## Distance to the site's neighbours and substitution energy of point defects in crystals that contain tellurium

In the table below, 9 point defects in crystals that contain tellurium are listed together with their distance to the site's neighbours and substitution energy, which were calculated with PET-OMat-S using UPET.

| crystal | crystal structure | defect | mean distance to neighbours (Å) | substitution energy (eV) |
|---|---|---|---|---|
| Sn2TeS3 | Ima2 | Ti-doped, cell of 24 atoms | 2.59 | -2.22 |
| Zn2HgTe2Se | Cm | Al-doped, +4.5% biaxial strain in the (10-10) plane, cell of 24 atoms | 2.56 | -0.65 |
| ReMoTe2S2 | Imm2 | Nb-doped, cell of 24 atoms | 2.41 | -0.21 |
| GaTe | – | Br-doped, sheet, cell of 36 atoms | 2.76 | -0.16 |
| Ge3SnTe3Se | Pm | Cu-doped, cell of 32 atoms | 3.00 | 0.57 |
| NbAu3Te4 | P-43m | Pb-doped, cell of 32 atoms | 3.05 | 0.73 |
| Ga2Ag2TeSe3 | Fmm2 | Pb-doped, cell of 32 atoms | 2.97 | 0.77 |
| Cd3Hg2Te3Se2 | R3m | Sb-doped, cell of 30 atoms | 2.78 | 1.50 |
| WTe2 | – | Sb-doped, sheet, cell of 36 atoms | 2.98 | 2.20 |

The distance to the site's neighbours ranges from 2.41 Å for Nb-doped ReMoTe2S2 to 3.05 Å for Pb-doped NbAu3Te4. For most entries, a larger distance to the site's neighbours is accompanied by a higher substitution energy. This does not hold for Cu-doped Ge3SnTe3Se and Sb-doped Cd3Hg2Te3Se2. The distance to the site's neighbours of Cu-doped Ge3SnTe3Se is larger (3.00 Å against 2.78 Å), but its substitution energy is lower (0.57 eV against 1.50 eV). The tendency is also not followed by Ti-doped Sn2TeS3 and Nb-doped ReMoTe2S2. For Ti-doped Sn2TeS3, the distance to the site's neighbours (2.59 Å) is larger than for Nb-doped ReMoTe2S2 (2.41 Å), but the substitution energy (-2.22 eV) is lower than for Nb-doped ReMoTe2S2 (-0.21 eV).